## Calculated formation energy, mean nearest-neighbour distance and net spin moment per atom across crystals that contain ruthenium

The values of formation energy, mean nearest-neighbour distance and net spin moment per atom in the table come from PBE calculations in VASP 6.6.1 on 14 crystals that contain ruthenium.

\begin{tabular}{lrrr}
\hline
crystal & formation energy (eV/atom) & mean nearest-neighbour distance (Å) & net moment per atom (μB) \\
\hline
Ba2RuSnO6 (Fm-3m) & -1.9080 & 2.22 & 0.220 \\
VRu (CsCl type) & -0.2151 & 2.60 & 0.296 \\
CoCuRu (I4mm) & 0.2178 & 2.50 & 0.173 \\
LaTiRuSnO6 (F-43m) & -2.1549 & 2.13 & 0.099 \\
Sc2AlRuO6 (R3) & -2.6358 & 1.97 & 0.100 \\
CoNiPtRu (Pmmm) & 0.0875 & 2.60 & 0.830 \\
Ba2RuSnO6 (C2/m) & -1.8734 & 2.19 & 0.197 \\
NiCu2Ru (I4/mmm) & 0.2741 & 2.57 & 0.489 \\
MnNi3Pt3Ru (P4mm) & -0.0514 & 2.59 & 0.934 \\
MnRuAs (P-62m) & -0.1971 & 2.52 & 1.332 \\
Sr2ZrRuO6 (Pmm2) & -2.5176 & 2.18 & 0.213 \\
Co5Ru3 (Pmm2) & 0.1003 & 2.50 & 0.759 \\
RuSnPb2O6 (Pmm2) & -1.1334 & 2.11 & 0.180 \\
CoNi2Ru (Cc) & 0.1046 & 2.50 & 0.748 \\
\hline
\end{tabular}

A larger net spin moment per atom tends to go with a larger mean nearest-neighbour distance in this set. MnRuAs and VRu run against this tendency: MnRuAs has the larger net spin moment per atom of the two (1.332 μB against 0.296 μB), yet its mean nearest-neighbour distance, 2.52 Å, is smaller than that of VRu, 2.60 Å.

The net spin moment per atom ranges from 0.099 μB for LaTiRuSnO6 to 1.332 μB for MnRuAs. The 6 crystals that contain oxygen have a mean net spin moment per atom of 0.168 μB, the others one of 0.695 μB.